**Computed band gaps of crystals with the wurtzite structure**

I calculated band gaps for 10 crystals with the wurtzite structure with PBE, using Elk. The results are collected in the table below. For the structures, I used those obtained earlier by relaxation with PBEsol. Unlike the other values, the mean atomic mass follows from the formula alone.

| crystal | band gap (eV) | mean atomic mass (u) |
|---|---|---|
| BeO | 7.7 | 12.51 |
| GaN | 2.0 | 41.87 |
| WN | 0.0 | 98.92 |
| LiF | 7.8 | 12.97 |
| LiCl | 6.1 | 21.20 |
| GeC | 2.4 | 42.32 |
| GeSn | 0.0 | 95.67 |
| SnC | 1.0 | 65.36 |
| TiS | 0.0 | 39.96 |
| ZnSe | 1.4 | 72.18 |

The band gap and the mean atomic mass tend to move in opposite directions: a larger band gap usually comes with a lower mean atomic mass. This does not hold for ZnSe and TiS. Although ZnSe has the larger band gap (1.4 eV against 0.0 eV), its mean atomic mass of 72.18 u is higher than that of TiS, 39.96 u.